The table lists the density and lattice parameter a of 6 crystals of space group R-3m that contain boron, calculated with rSCAN in VASP. The column for mean atomic mass was derived from the chemical formula, not calculated.

```
crystal  density (g/cm³)  a (Å)  mean atomic mass (u)
ReB3              10.001   5.17                    55
Ta2NbB6           10.427   5.36                    58
Ta2MoB6           10.688   5.30                    58
TaMo2B6            9.076   5.29                    49
MoB3               5.830   5.20                    32
CrB3               4.452   5.12                    21
```

Of all entries, the lattice parameter a of Ta2NbB6 was largest (5.36 Å), and that of CrB3 was smallest (5.12 Å). Crystals with a higher mean atomic mass mostly had a larger lattice parameter a as well. Against this tendency, the lattice parameter a of ReB3 (5.17 Å) was smaller than that of TaMo2B6 (5.29 Å), even though its mean atomic mass was higher (55 u against 49 u). Of the entries, 3 contain tantalum. Their mean lattice parameter a was 5.32 Å, compared with 5.16 Å for the others.